## Point defects in crystals that contain palladium: maximum shift of a host atom and density of states near the Fermi level

9 point defects in crystals that contain palladium are listed below with their maximum shift of a host atom and density of states near the Fermi level. All values were calculated with r2SCAN+D3(BJ)-ATM in the unnamed code.

```
crystal      crystal structure                                                             defect  max. shift of a host atom (Å)  DOS within 0.4 eV of the Fermi level (states/eV per atom)
Th3HfPd12                P-3m1                                   H interstitial, cell of 33 atoms                           0.08                                                      0.229
Pd5GeSn                 P4/mmm                        Pd vacancy (11-fold site), cell of 27 atoms                           0.08                                                      0.234
PdPt5Se12                 C2/m                                  Pt interstitial, cell of 37 atoms                           1.43                                                      0.302
Cu4Pd                     I4/m                                   B interstitial, cell of 31 atoms                           0.13                                                      0.308
Cu2AuPd6Sn3               Pmmm  Cu-on-Sn antisite (next to 2 Au, 2 Cu and 8 Pd), cell of 24 atoms                           0.19                                                      0.326
ScPd6Sb                 P4/mmm                                Sb-on-Sc antisite, cell of 32 atoms                           0.05                                                      0.397
CuPd2Sn                 P4/mmm                                Sn-on-Pd antisite, cell of 32 atoms                           0.19                                                      0.411
ZrPdAs                   P-62m                                  As interstitial, cell of 28 atoms                           1.23                                                      0.440
PdPt                    P4/mmm                                       Pd vacancy, cell of 31 atoms                           0.10                                                      1.388
```

In this set, the maximum shift of a host atom is no guide to the density of states near the Fermi level. For the Pd vacancy in PdPt the density of states near the Fermi level is 1.388 states/eV per atom, the highest density of states near the Fermi level listed. For the H interstitial in Th3HfPd12 it is 0.229 states/eV per atom, the lowest density of states near the Fermi level listed.